Data set of maximum atomic spin moment and band gap on the k-point mesh for crystals that contain iron

Here you will find calculated values of the maximum atomic spin moment and band gap on the k-point mesh for 11 crystals that contain iron. The calculations were done with r2SCAN in VASP 6.6.1. All crystal structures in this set come from an earlier relaxation with PBE+U. A gap below 0.1 eV counts as zero.

```
crystal             max. spin moment of an atom (μB)  gap on the k-point mesh (eV)
LiFeAg2F6 (P2_1/c)                              4.28                           1.8
Na4FeNi3O8 (C2/m)                               3.65                           0.0
La2FeNiO6 (P2_1/c)                              3.77                           0.0
MgFeBO4 (Pnma)                                  4.14                           1.2
CaFeB3O7 (Cmme)                                 4.15                           1.3
Mg3FeIrO6 (R-3c)                                4.02                           1.2
Rb3Ti7FeO17 (Cm)                                4.12                           1.4
RbFeCu2O3 (Pnma)                                3.62                           0.0
Rb2MgFeF6 (R-3m)                                3.69                           1.0
Cr3FeO6 (Cmc2_1)                                3.98                           0.9
TiZnFeO4 (P4_122)                               3.61                           0.5
```

The band gap on the k-point mesh and the maximum atomic spin moment tend to go together in this table: a larger band gap on the k-point mesh usually comes with a larger maximum atomic spin moment. Compare TiZnFeO4 with Na4FeNi3O8. Although TiZnFeO4 has the larger band gap on the k-point mesh (0.5 eV, against 0.0 eV for Na4FeNi3O8), its maximum atomic spin moment of 3.61 μB is smaller than the 3.65 μB of Na4FeNi3O8. The largest maximum atomic spin moment in the table belongs to LiFeAg2F6, at 4.28 μB. The smallest belongs to TiZnFeO4, at 3.61 μB.